A table of minimum optical phonon frequency, band gap and bulk modulus for crystals of space group P-43m

This table collects calculated minimum optical phonon frequency, band gap and bulk modulus for 10 crystals of space group P-43m, obtained with PBE in GPAW 26.7.0.

```
crystal,min. optical phonon at Γ (cm⁻¹),band gap (eV),bulk modulus (GPa)
BaNaIn3P4,61,0.000,41
Al4PN3,238,0.000,149
NbAg3S4,46,1.640,24
Al4As3P,100,1.388,71
Zn4TeSe3,64,0.981,53
Mg4TeSe3,69,2.112,42
Rb4SnS4,31,1.922,14
Cs4SnS4,25,2.168,11
K4SnS4,45,1.805,17
Cd4Te3Se,37,0.505,38
```

The bulk modulus ranges from 11 GPa for Cs4SnS4 to 149 GPa for Al4PN3. Crystals with a higher minimum optical phonon frequency mostly have a higher bulk modulus as well. The tendency does not hold for NbAg3S4 and Cd4Te3Se. Although the minimum optical phonon frequency of NbAg3S4 is higher (46 cm⁻¹ against 37 cm⁻¹), its bulk modulus is lower (24 GPa against 38 GPa). For the 3 crystals that contain phosphorus, the mean bulk modulus comes to 87 GPa. The remaining crystals have a mean of 28 GPa.

With PBE, calculated band gaps usually fall below the measured values.